The table lists the maximum shift of a host atom, density of states near the Fermi level and outward shift of the neighbours of 8 point defects in crystals that contain ruthenium, all calculated with PBEsol in VASP 6.6.1.

| crystal | crystal structure | defect | max. shift of a host atom (Å) | DOS within 0.4 eV of the Fermi level (states/eV per atom) | mean outward shift of neighbours (Å) |
|---|---|---|---|---|---|
| PtRu | WC type | Pt vacancy, cell of 35 atoms | 0.085 | 1.4 | -0.067 |
| TaRu3 | Cu3Au type | Ru vacancy, cell of 31 atoms | 0.034 | 1.1 | -0.018 |
| Ti2TaNbRu4 | R-3m | Ti-on-Nb antisite, cell of 32 atoms | 0.030 | 1.0 | -0.028 |
| MnRu3 | P6_3/mmc | Ru-on-Mn antisite, cell of 24 atoms | 0.027 | 0.9 | 0.022 |
| IrRuO4 | P-42_1m | O vacancy (next to 2 Ir and 1 Ru), cell of 23 atoms | 0.242 | 0.5 | -0.147 |
| Ir3RuO8 | Immm | Ru-on-Ir antisite (site 2 of 2), cell of 24 atoms | 0.015 | 0.5 | -0.013 |
| Sr2NbRuO6 | I4/m | O vacancy (6-fold site), cell of 29 atoms | 0.199 | 0.3 | -0.084 |
| PdRuSi4 | R-3m | Pd-on-Ru antisite, cell of 24 atoms | 0.046 | 0.3 | 0.043 |

- The largest outward shift of the neighbours belongs to the Pd-on-Ru antisite in PdRuSi4 (0.043 Å) and the smallest to the O vacancy in IrRuO4 (-0.147 Å).
- Sorting the table by maximum shift of a host atom shows the outward shift of the neighbours decreasing for the most part.
- The Pd-on-Ru antisite in PdRuSi4 and the Ti-on-Nb antisite in Ti2TaNbRu4 do not fit the pattern. With 0.046 Å, the Pd-on-Ru antisite in PdRuSi4 has a larger maximum shift of a host atom than the Ti-on-Nb antisite in Ti2TaNbRu4 with 0.030 Å, yet the outward shift of the neighbours of the Pd-on-Ru antisite in PdRuSi4 (0.043 Å) is larger than that of the Ti-on-Nb antisite in Ti2TaNbRu4 (-0.028 Å).